This table gives the volume per atom and density for 7 crystals of space group I-4. The values come from calculations with LDA, done in CP2K 2026.2. Unlike the other columns, the mean atomic mass comes from the formula alone.

\begin{tabular}{lrrr}
\hline
crystal & volume per atom (Å³) & density (g/cm³) & mean atomic mass (u) \\
\hline
In2CuAgSe4 & 25.1 & 5.93 & 90 \\
GaInCu2S4 & 19.1 & 4.79 & 55 \\
ZrSnTe4 & 35.3 & 5.65 & 120 \\
Ga2CdTe4 & 30.8 & 5.88 & 109 \\
Mg2SiGeAs4 & 23.4 & 3.98 & 56 \\
Cd2GeSnAs4 & 25.7 & 5.78 & 89 \\
MgCdGe2P4 & 21.5 & 3.92 & 51 \\
\hline
\end{tabular}

The density is highest for In2CuAgSe4, with 5.93 g/cm³. It is lowest for MgCdGe2P4, with 3.92 g/cm³. In most cases, a higher density goes with a higher mean atomic mass.

The tendency fails for In2CuAgSe4 and ZrSnTe4. Of the two, In2CuAgSe4 has the higher density, with 5.93 g/cm³ against 5.65 g/cm³. But the mean atomic mass of In2CuAgSe4 is lower: 90 u against 120 u. Density is mean atomic mass divided by volume per atom. The atoms of ZrSnTe4 are heavier than those of In2CuAgSe4. But the volume per atom is 35.3 Å³ against 25.1 Å³. This is why ZrSnTe4 is less dense. Among the crystals, 3 contain germanium. Their mean density is 4.56 g/cm³, against 5.56 g/cm³ for the rest.